The following 13 crystals of space group P-6m2 are listed with their formation energy and mean nearest-neighbour distance, as calculated in the unnamed code with r2SCAN. Mean atomic masses are taken from the formulas, not from the calculations.

| crystal | mean atomic mass (u) | formation energy (eV/atom) | mean nearest-neighbour distance (Å) |
|---|---|---|---|
| TaPt6Mo | 180.92 | −0.4998 | 2.7313 |
| BaAs | 106.13 | −1.2564 | 2.9957 |
| La2BeSb2Se | 101.55 | −0.8790 | 2.7276 |
| HfAlWC | 100.33 | −0.4139 | 2.3443 |
| TaWCN | 97.70 | −0.6231 | 2.1892 |
| La2GaNi8Cu | 73.39 | −0.2909 | 2.5078 |
| Zr2TaSbN4 | 67.65 | −0.9636 | 2.2554 |
| HfIn2CdO6 | 61.65 | −2.0027 | 2.0719 |
| TaV2N3 | 54.14 | −1.2853 | 2.1016 |
| TiNb3C2N2 | 47.33 | −1.0776 | 2.1814 |
| SrTiN2 | 40.88 | −0.5177 | 2.2769 |
| Be3In | 35.46 | 0.6961 | 2.3922 |
| KCaCO3F | 22.60 | −2.6353 | 1.7668 |

Mean nearest-neighbour distance ranges from 1.7668 Å for KCaCO3F to 2.9957 Å for BaAs. Mean nearest-neighbour distance and mean atomic mass tend to rise together: where mean nearest-neighbour distance is larger, mean atomic mass is mostly higher. One exception: Be3In, with mean nearest-neighbour distance 2.3922 Å, has a mean atomic mass of 35.46 u, while TaWCN, with mean nearest-neighbour distance 2.1892 Å, has 97.70 u. So Be3In has the larger mean nearest-neighbour distance but its mean atomic mass is lower. SrTiN2 and HfIn2CdO6 form another exception: SrTiN2 has the larger mean nearest-neighbour distance (2.2769 Å against 2.0719 Å), yet its mean atomic mass is lower (40.88 u against 61.65 u). TaPt6Mo and La2BeSb2Se have nearly the same mean nearest-neighbour distance (2.7313 Å and 2.7276 Å) but clearly different mean atomic masses (180.92 u and 101.55 u).